Change in volume per atom, maximum gap near the Fermi level and distance to the site's neighbours across point defects in crystals that contain nitrogen

Here we have 9 point defects in crystals that contain nitrogen, and the table gives their change in volume per atom, maximum gap near the Fermi level and distance to the site's neighbours as we calculate them with r2SCAN in VASP.

| crystal | crystal structure | defect | change in volume (%) | max. gap near the Fermi level (eV) | mean distance to neighbours (Å) |
|---|---|---|---|---|---|
| YInN2 | P-3m1 | 5.56% O | 0.065 | 1.3 | 2.442 |
| Mg3BN3 | P6_3/mmc | Se-doped, cell of 56 atoms | 3.880 | 1.3 | 2.428 |
| Y2Sc5N7 | R-3m | 14.3% O | -0.681 | 0.5 | 2.369 |
| AlN | rock salt | Ge-doped, cell of 54 atoms | 4.467 | 3.0 | 2.225 |
| MgSiN2 | Pna2_1 | 12.5% Sb | 4.068 | 2.3 | 2.063 |
| Si3Ge3N8 | P-6 | Sb-doped, cell of 28 atoms | 4.249 | 1.9 | 2.034 |
| Al2InN3 | Cmc2_1 | Zn-doped, cell of 24 atoms | 1.259 | 2.0 | 2.018 |
| GaN | zinc blende | Mn-doped, cell of 32 atoms | 0.355 | 1.1 | 1.983 |
| Al2B3N5 | Cm | 20% C | 1.831 | 1.8 | 1.563 |

The change in volume per atom runs from -0.681 % for Y2Sc5N7 with 14.3% O up to 4.467 % for Ge-doped AlN. When the maximum gap near the Fermi level goes up, the change in volume per atom mostly goes up with it. Not every pair follows it. Zn-doped Al2InN3 has a maximum gap near the Fermi level of 2.0 eV and Se-doped Mg3BN3 one of 1.3 eV, but the change in volume per atom of Zn-doped Al2InN3 is 1.259 %, which is smaller than the 3.880 % of Se-doped Mg3BN3.